**Elastic constant C11 and elastic constant C44 in a set of crystals that contain yttrium**

Listed below are 6 crystals that contain yttrium together with their elastic constant C11 and elastic constant C44, each obtained from a PBE calculation in VASP.

| crystal | C11 (GPa) | C44 (GPa) |
|---|---|---|
| Y4PTe3 (Pm-3m) | 167 | 16.9 |
| YNiSb (half-Heusler) | 184 | 47.4 |
| YAl2 (cubic Laves) | 173 | 54.0 |
| YAlO3 (R32) | 303 | 69.0 |
| YInN2 (P4/mmm) | 295 | 104.5 |
| YN (rock salt) | 314 | 124.0 |

Taken as a whole, the table suggests that a higher elastic constant C11 usually accompanies a higher elastic constant C44. YAl2 and YNiSb illustrate an exception: the elastic constant C44 of YAl2 (54.0 GPa) is higher than that of YNiSb (47.4 GPa), but the elastic constant C11 of YAl2 (173 GPa) is lower than that of YNiSb (184 GPa). Of the crystals listed, YN has the highest elastic constant C11, at 314 GPa, and Y4PTe3 the lowest elastic constant C11, at 167 GPa.